## Point defects in crystals that contain oxygen: calculated change in volume per atom, distance to the site's neighbours and substitution energy

The table below gives change in volume per atom, distance to the site's neighbours and substitution energy for 11 point defects in crystals that contain oxygen. All values were obtained from MACE-MPA-0+D3(BJ) calculations carried out in MACE.

| crystal | crystal structure | defect | change in volume (%) | mean distance to neighbours (Å) | substitution energy (eV) |
|---|---|---|---|---|---|
| AlCuO2 | P6_3/mmc | Se-doped, cell of 32 atoms | 4.01 | 2.422 | 5.920 |
| MgO | I4/mmm | N-doped, +0.8% biaxial strain in the (001) plane, cell of 54 atoms | 0.22 | 2.076 | 5.014 |
| ZnO | zinc blende | As-doped, cell of 32 atoms | 3.47 | 2.308 | 4.619 |
| ZrHfTi2O8 | Cmm2 | N-doped, cell of 24 atoms | 1.48 | 2.032 | 4.567 |
| MgSiO3 | Cmcm | B-doped, cell of 60 atoms | 1.16 | 1.963 | 3.968 |
| MgZn2O3 | P3m1 | Li-doped, cell of 36 atoms | -0.36 | 1.999 | 2.336 |
| ZnBeO2 | P3m1 | Cd-doped, cell of 36 atoms | 2.18 | 2.119 | 1.767 |
| HfSnO4 | P-3m1 | Cl-doped, cell of 24 atoms | 4.46 | 2.620 | 1.517 |
| Cd3Cu2Sn3O8 | C2 | Ag-doped, cell of 32 atoms | 0.34 | 2.656 | 0.982 |
| AlInO3 | R32 | Ge-doped, cell of 40 atoms | -1.65 | 1.977 | 0.326 |
| Na3ClO | Pm-3m | Li-doped, cell of 40 atoms | -2.02 | 1.918 | -0.482 |

Among these crystals, Cl-doped HfSnO4 has the largest change in volume per atom, 4.46 %, and Li-doped Na3ClO the smallest, -2.02 %. The distance to the site's neighbours and the change in volume per atom broadly rise together: a larger distance to the site's neighbours usually goes with a larger change in volume per atom. An example that departs from the trend is Ag-doped Cd3Cu2Sn3O8. Its distance to the site's neighbours of 2.656 Å lies above the 2.308 Å of As-doped ZnO, yet its change in volume per atom is smaller: 0.34 % against 3.47 %.

Each defect is neutral, and its energy is defined for atoms exchanged with the pure elements.